Table: elastic constant C12 and maximum zone-centre phonon frequency without LO shift for crystals of space group R3m that contain sulfur

For this entry we calculated the elastic constant C12 and maximum zone-centre phonon frequency without LO shift of 8 crystals of space group R3m that contain sulfur, using PET-MAD-S 1.6 as implemented in UPET. We list the mean atomic mass for reference only, since it comes from the formula and not from the calculations.

| crystal | mean atomic mass (u) | C12 (GPa) | max. phonon at Γ, no LO shift (cm⁻¹) |
|---|---|---|---|
| Be4CdSe2S3 | 40 | 43 | 644.46 |
| In2CS | 68 | 52 | 545.83 |
| Sb2CS | 72 | 52 | 542.72 |
| Mg3Hg2SeS4 | 68 | 45 | 368.57 |
| Zn5Te2Se2S | 77 | 37 | 308.33 |
| Cd5TeS4 | 82 | 44 | 294.03 |
| Cd5Te2Se2S | 101 | 33 | 270.21 |
| Hg5Te2Se2S | 145 | 32 | 245.75 |

Where the maximum zone-centre phonon frequency without LO shift is higher, the mean atomic mass is usually lower. Take Sb2CS (maximum zone-centre phonon frequency without LO shift 542.72 cm⁻¹, mean atomic mass 72 u) and Mg3Hg2SeS4 (maximum zone-centre phonon frequency without LO shift 368.57 cm⁻¹, mean atomic mass 68 u). The first has the higher maximum zone-centre phonon frequency without LO shift, but its mean atomic mass is higher, which goes against the trend. Split the table in two: the 4 crystals that contain tellurium average 279.58 cm⁻¹ in maximum zone-centre phonon frequency without LO shift, and the rest average 525.39 cm⁻¹. Keep in mind that these calculations say nothing about whether every one of these crystals can actually be made. Some exist only on paper.